Calculated formation energy, volume per atom and density of crystals of space group P3m1

Below are calculated values of the formation energy, volume per atom and density for 7 crystals of space group P3m1. The method is rev-vdW-DF2, and the program is VASP.

| crystal | formation energy (eV/atom) | volume per atom (Å³) | density (g/cm³) |
|---|---|---|---|
| IrTeO | -0.0638 | 16.9 | 10.992 |
| Ga2GeBi2Te7 | -0.1563 | 30.1 | 7.011 |
| Ta2NbReS8 | -1.0109 | 18.9 | 6.554 |
| PbI2 | -0.9392 | 42.4 | 6.016 |
| GaIn3Te4 | -0.2828 | 34.7 | 5.534 |
| Si5SnPbC5 | -0.1021 | 13.6 | 5.349 |
| Ga3InB2N6 | 0.1759 | 11.1 | 5.334 |

Of all crystals in the table, Ga3InB2N6 has the highest formation energy, at 0.1759 eV/atom. The lowest formation energy belongs to Ta2NbReS8, at -1.0109 eV/atom. Crystals with a higher formation energy mostly have a smaller volume per atom. There are exceptions. GaIn3Te4 and Ta2NbReS8 go against this tendency. The formation energy of GaIn3Te4 is higher, -0.2828 eV/atom against -1.0109 eV/atom. Yet its volume per atom is larger, 34.7 Å³ against 18.9 Å³. If only the 3 crystals that contain gallium are counted, the mean formation energy is -0.0877 eV/atom. The other crystals give a mean of -0.5290 eV/atom.